Below are calculated mean nearest-neighbour distance and density for 16 crystals of space group R-3m. Method: MACE-MPA-0, program: MACE. Mean atomic mass is listed for reference. It follows from the formula.

```json
[
  {"crystal": "Hf5As4C", "mean nearest-neighbour distance (Å)": 2.58, "mean atomic mass (u)": 120.41, "density (g/cm³)": 11.05},
  {"crystal": "Co2PtRh", "mean nearest-neighbour distance (Å)": 2.62, "mean atomic mass (u)": 103.96, "density (g/cm³)": 12.91},
  {"crystal": "CaPbSe2", "mean nearest-neighbour distance (Å)": 3.03, "mean atomic mass (u)": 101.31, "density (g/cm³)": 5.90},
  {"crystal": "Cs4NbBiBr12", "mean nearest-neighbour distance (Å)": 2.96, "mean atomic mass (u)": 99.58, "density (g/cm³)": 3.96},
  {"crystal": "ZrWC2", "mean nearest-neighbour distance (Å)": 2.23, "mean atomic mass (u)": 74.77, "density (g/cm³)": 10.79},
  {"crystal": "ZnPtO2", "mean nearest-neighbour distance (Å)": 2.00, "mean atomic mass (u)": 73.11, "density (g/cm³)": 10.22},
  {"crystal": "Zr4WC5", "mean nearest-neighbour distance (Å)": 2.30, "mean atomic mass (u)": 60.88, "density (g/cm³)": 8.05},
  {"crystal": "FeCo", "mean nearest-neighbour distance (Å)": 2.53, "mean atomic mass (u)": 57.39, "density (g/cm³)": 8.23},
  {"crystal": "Y3InN4", "mean nearest-neighbour distance (Å)": 2.42, "mean atomic mass (u)": 54.70, "density (g/cm³)": 6.31},
  {"crystal": "Zr5C2O3", "mean nearest-neighbour distance (Å)": 2.30, "mean atomic mass (u)": 52.81, "density (g/cm³)": 6.89},
  {"crystal": "MgPd4O8", "mean nearest-neighbour distance (Å)": 2.07, "mean atomic mass (u)": 44.46, "density (g/cm³)": 5.70},
  {"crystal": "NiCu5O8", "mean nearest-neighbour distance (Å)": 1.95, "mean atomic mass (u)": 36.03, "density (g/cm³)": 5.84},
  {"crystal": "Zr3Si3N8", "mean nearest-neighbour distance (Å)": 1.90, "mean atomic mass (u)": 33.57, "density (g/cm³)": 4.98},
  {"crystal": "TiCrN2", "mean nearest-neighbour distance (Å)": 2.06, "mean atomic mass (u)": 31.97, "density (g/cm³)": 5.96},
  {"crystal": "TiVC2", "mean nearest-neighbour distance (Å)": 2.10, "mean atomic mass (u)": 30.71, "density (g/cm³)": 5.38},
  {"crystal": "Al6C3N2", "mean nearest-neighbour distance (Å)": 1.92, "mean atomic mass (u)": 20.54, "density (g/cm³)": 2.96}
]
```

CaPbSe2 has the largest mean nearest-neighbour distance in the table at 3.03 Å, and Zr3Si3N8 the smallest at 1.90 Å. Crystals with a larger mean nearest-neighbour distance mostly have a higher mean atomic mass as well, though not in every case. Compare Zr5C2O3 and ZnPtO2: Zr5C2O3 has a mean nearest-neighbour distance of 2.30 Å and ZnPtO2 one of 2.00 Å, so Zr5C2O3 has the larger mean nearest-neighbour distance. Its mean atomic mass is lower, though: 52.81 u for Zr5C2O3, 73.11 u for ZnPtO2.